# Elastic constant C12 and mean nearest-neighbour distance for a set of crystals that contain lead

Using PET-OMAD-S as implemented in UPET, the elastic constant C12 and mean nearest-neighbour distance of 8 crystals that contain lead were calculated. The results are shown below.

```
crystal,structure,C12 (GPa),mean nearest-neighbour distance (Å)
SiSnPb2,P3m1,29.9,2.744
WPbS4,I4_1/a,35.0,2.325
Li4CdPdPb2,R3m,33.9,2.768
MgPbAs2,P3m1,41.9,2.626
Si3Ge4Pb,P3m1,43.3,2.439
GePb5C4,P3m1,54.6,2.335
Si3Pb3N8,P-6,83.4,1.855
GePb5C4,R3m,51.2,2.332
```

Of all entries, SiSnPb2 has the lowest elastic constant C12 at 29.9 GPa, and Si3Pb3N8 the highest at 83.4 GPa. As a rule, though with some exceptions, the crystals with the higher elastic constants C12 have the smaller mean nearest-neighbour distances. For Si3Ge4Pb (elastic constant C12 43.3 GPa, mean nearest-neighbour distance 2.439 Å) and WPbS4 (elastic constant C12 35.0 GPa, mean nearest-neighbour distance 2.325 Å), the tendency fails: the higher elastic constant C12 belongs to Si3Ge4Pb, yet its mean nearest-neighbour distance is larger.